## Table of formation energy, volume per atom and density for crystals that contain nitrogen

Using VASP with BLYP, we computed the formation energy, volume per atom and density of 11 crystals that contain nitrogen. The results are listed in the table. Unlike the other columns, the mean atomic mass did not come from the calculations, since it follows from the formula alone.

\begin{tabular}{lrrrrr}
\hline
crystal & structure & formation energy (eV/atom) & volume per atom (Å³) & density (g/cm³) & mean atomic mass (u) \\
\hline
NiSnN2 & P3m1 & 0.5281 & 13.86 & 6.151 & 51.35 \\
ZnSnN2 & P3m1 & 0.2189 & 14.75 & 5.971 & 53.03 \\
V4N & Pm-3m & -0.4234 & 12.56 & 5.759 & 43.55 \\
Al2PN & R-3m & -0.4337 & 12.53 & 3.278 & 24.74 \\
Zr3Si3N8 & R-3m & -0.8771 & 11.44 & 4.875 & 33.57 \\
Hf2AlN & R-3m & -0.9959 & 16.41 & 10.070 & 99.49 \\
Ta5NbN6 & P-6 & -1.0977 & 12.05 & 12.426 & 90.14 \\
Hf2CN & R3m & -1.1353 & 15.79 & 10.072 & 95.75 \\
Ti2NbN3 & P-3m1 & -1.4318 & 10.37 & 6.159 & 38.44 \\
Hf3TiN4 & Pmmm & -1.6721 & 11.64 & 11.403 & 79.92 \\
ZrHf3N4 & Pmmm & -1.6858 & 12.20 & 11.615 & 85.34 \\
\hline
\end{tabular}

- NiSnN2 had the highest formation energy of all the crystals, 0.5281 eV/atom, whereas the formation energy of ZrHf3N4 was the lowest, -1.6858 eV/atom.
- I found that a higher formation energy usually went together with a lower density.
- NiSnN2 and Al2PN went against this. With 0.5281 eV/atom, NiSnN2 had a higher formation energy than Al2PN, which had -0.4337 eV/atom. Even so, the density of NiSnN2, 6.151 g/cm³, was higher than that of Al2PN, 3.278 g/cm³.
- Splitting the table into the 4 crystals that contain hafnium and the rest gave a mean formation energy of -1.3723 eV/atom for the first group and -0.5024 eV/atom for the second.